For 10 crystals that contain zirconium we tabulate the band gaps. These are computed results, obtained with r2SCAN+rVV10 using VASP. Structural relaxation was carried out earlier with r2SCAN and not repeated for these calculations. We include the mean atomic mass for comparison, but it is derived from the formula rather than from the calculations.

\begin{tabular}{lrrr}
\hline
crystal & structure & band gap (eV) & mean atomic mass (u) \\
\hline
ZrHf3C4 & Pm-3m & 0.000 & 84.34 \\
ZrTaW2Si8 & C222 & 0.000 & 72.04 \\
ZrHf2O6 & P-3m1 & 4.040 & 60.47 \\
ZrTiSiGe & Pmm2 & 0.000 & 59.95 \\
Ba2ZrTiO6 & P4/mmm & 2.664 & 50.97 \\
Ba3ZrTi2O9 & Pmm2 & 2.538 & 49.53 \\
ZrSi2 & Fddd & 0.000 & 49.13 \\
SrMgZrSnO6 & I-4 & 3.974 & 41.79 \\
Zr3Ti3C2N4 & Cm & 0.000 & 41.44 \\
ZrGeO4 & Cmmm & 1.916 & 37.98 \\
\hline
\end{tabular}

Sorting the crystals by band gap does not bring any clear order to the mean atomic mass. The crystals ZrHf2O6 and SrMgZrSnO6 have nearly the same band gap (4.040 eV and 3.974 eV) but clearly different mean atomic masses (60.47 u and 41.79 u). The mean band gap is 3.026 eV among the 5 crystals that contain oxygen and 0.000 eV among those that do not.